Listed here are 9 crystals of space group Cmmm that contain fluorine together with their shear modulus and band gap, each calculated with PBEsol in VASP. With PBEsol, calculated band gaps usually fall short of the measured ones.

| crystal | shear modulus (GPa) | band gap (eV) |
|---|---|---|
| MgCdF4 | 30.98 | 4.06 |
| MgCoF4 | 42.81 | 0.23 |
| NaCoF4 | 21.36 | 0.40 |
| Na2YSe2F | 24.85 | 1.16 |
| MnZnCl2F2 | 26.67 | 0.72 |
| MgMnF4 | 36.32 | 2.18 |
| FeNiF4 | 32.93 | 0.00 |
| ZnCdF4 | 26.63 | 2.83 |
| Na2YS2F | 27.43 | 1.39 |

Within this set, the band gap shows no evident dependence on the shear modulus. The largest band gap in the table belongs to MgCdF4, at 4.06 eV. The smallest belongs to FeNiF4, at 0.00 eV. Although the shear modulus is almost identical for MnZnCl2F2 and ZnCdF4, at 26.67 GPa and 26.63 GPa, their band gap differs markedly: 0.72 eV against 2.83 eV.